Table of band gaps for crystals that contain bromine

Calculations with LDA, performed in GPAW, provide the band gaps of the 7 crystals that contain bromine tabulated below. Prior to these calculations, the structures had been relaxed with rev-vdW-DF2. The mean atomic mass is obtained from the formula of each compound and is therefore not an outcome of the calculations.

```
crystal,band gap (eV),mean atomic mass (u)
Ga2PBr (P-6m2),0.702,62.58
MgZnBr4 (P2/m),2.999,68.22
PdBrCl (Cc),0.490,73.92
CuSn2SbBr8 (P4mm),0.512,88.50
NiIBr (R3m),0.000,88.50
AgSn2SbBr8 (P4mm),0.000,92.19
Cr2BiIBr2 (Pmm2),0.000,99.95
```

The data suggest an inverse link between mean atomic mass and band gap, in the sense that a smaller band gap is mostly found together with a higher mean atomic mass. Against this tendency, MgZnBr4 has a higher mean atomic mass than Ga2PBr (68.22 u and 62.58 u) but a larger band gap (2.999 eV and 0.702 eV).